For 10 crystals of space group Cm, the longitudinal speed of sound, estimated Vickers hardness and transverse speed of sound were calculated with PET-OMAD-S using UPET, and the results are given below. Mean atomic masses are taken from the formulas, while all other values are calculated.

\begin{tabular}{lrrrr}
\hline
crystal & longitudinal speed of sound (km/s) & estimated Vickers hardness (GPa) & mean atomic mass (u) & transverse speed of sound (km/s) \\
\hline
In4Sb2AsP & 3.7 & 3.3 & 101 & 2.0 \\
AlGaIn2Sb2As2 & 4.0 & 3.8 & 90 & 2.2 \\
AlIn2SbAs2 & 4.1 & 3.8 & 88 & 2.2 \\
AlGaIn2SbAs3 & 4.2 & 4.1 & 84 & 2.3 \\
Ga3In3Sb2AsP3 & 4.3 & 4.3 & 80 & 2.3 \\
Al4GaSb4As & 4.6 & 4.5 & 74 & 2.6 \\
Ga5InAs3P3 & 4.9 & 5.6 & 65 & 2.8 \\
Al5SbAs3P & 5.6 & 5.3 & 51 & 3.1 \\
Al2In4PN5 & 6.0 & 8.2 & 51 & 3.1 \\
Si7GeC2 & 8.2 & 10.3 & 29 & 4.7 \\
\hline
\end{tabular}

As a tendency, transverse speed of sound and mean atomic mass move in opposite directions across these crystals.